Here are 11 crystals that contain nitrogen with their density, mean nearest-neighbour distance and formation energy. The values were calculated with r2SCAN, using VASP.

\begin{tabular}{lrrrr}
\hline
crystal & structure & density (g/cm³) & mean nearest-neighbour distance (Å) & formation energy (eV/atom) \\
\hline
ZrHf2TiC2N2 & P3m1 & 9.77 & 2.250 & -1.37 \\
Zr2Hf4CN5 & Cm & 11.42 & 2.248 & -1.88 \\
NaZnN & half-Heusler & 4.64 & 2.283 & 0.11 \\
SrTe2C2N2 & C2/c & 3.89 & 1.633 & -0.28 \\
ScInAsN & P3m1 & 5.03 & 2.288 & -0.78 \\
TiSiN2O & Cc & 2.83 & 1.707 & -1.93 \\
Y3Sc4N7 & R3m & 5.04 & 2.328 & -2.08 \\
Nb2CN & Imma & 7.96 & 2.187 & -0.97 \\
HfTiCN & R3m & 9.56 & 2.202 & -1.57 \\
TaN & wurtzite & 12.45 & 1.966 & -0.93 \\
Bi3N5 & Imm2 & 9.62 & 2.193 & 1.28 \\
\hline
\end{tabular}

If you sort the crystals by formation energy, the mean nearest-neighbour distance jumps around without any clear trend. Averaged over the 3 crystals that contain titanium, the formation energy is −1.62 eV/atom. For the remaining crystals the mean is −0.69 eV/atom. The formation energy ranges from −2.08 eV/atom for Y3Sc4N7 up to 1.28 eV/atom for Bi3N5.